### Calculated density of states near the Fermi level, surface energy, mean nearest-neighbour distance and work function of films that contain germanium

For each of 16 films that contain germanium, density of states near the Fermi level, surface energy, mean nearest-neighbour distance and work function are given. These were obtained with PBE, run in VASP 6.6.1.

```
crystal,crystal structure,film,DOS within 0.2 eV of the Fermi level (states/eV per atom),surface energy (J/m²),mean nearest-neighbour distance (Å),work function (eV)
ZrSiGe(010),Fdd2,9.1 Å,0.591,1.55,2.61,3.5
LaPtGe(110),I4_1md,6.1 Å,0.713,0.97,2.64,3.5
LaAl2Ge2(11-20),P-3m1,6.5 Å,0.328,0.83,2.66,3.6
TiMoGe2(010),P-6m2,4.5 Å,1.030,1.58,2.56,3.8
LaCo2SiGe(100),I4mm,4.0 Å,0.911,1.49,2.37,3.8
Ta3Si5Ge(001),C2,13.3 Å,0.631,2.35,2.57,4.3
ZnAuGe2(010),Pmn2_1,13.0 Å,0.332,0.41,2.64,4.3
VW2Si4Ge2(010),Fmmm,12.0 Å,0.629,1.93,2.57,4.3
Si2GeC(11-20),R3m,6.8 Å,0.276,0.55,2.01,4.5
NbNi2Ge(100),Pmmn,8.0 Å,1.031,1.87,2.46,4.5
GePb(110),zinc blende,6.8 Å,0.429,0.45,2.80,4.6
NiPd2IrGe2(001),P-4m2,12.9 Å,0.478,1.15,2.50,4.6
Ni2Ge(100),Pnma,7.7 Å,0.715,1.24,2.38,4.6
Ir2SiGe(100),P2_1,9.7 Å,0.400,0.96,2.49,4.6
NiPdGe(11-20),P3m1,6.1 Å,0.598,1.12,2.39,4.7
NiPtSiGe(100),Pmn2_1,3.5 Å,0.646,1.05,2.39,4.8
```

A higher surface energy mostly goes with a higher density of states near the Fermi level here. The trend is not followed by ZrSiGe(010) and LaPtGe(110). The surface energy of ZrSiGe(010) is higher (1.55 J/m², against 0.97 J/m² for LaPtGe(110)), while the density of states near the Fermi level of ZrSiGe(010), at 0.591 states/eV per atom, is lower than the 0.713 states/eV per atom of LaPtGe(110). A close match in surface energy is found for LaPtGe(110) and Ir2SiGe(100), at 0.97 J/m² and 0.96 J/m². In density of states near the Fermi level they are clearly apart, at 0.713 states/eV per atom and 0.400 states/eV per atom.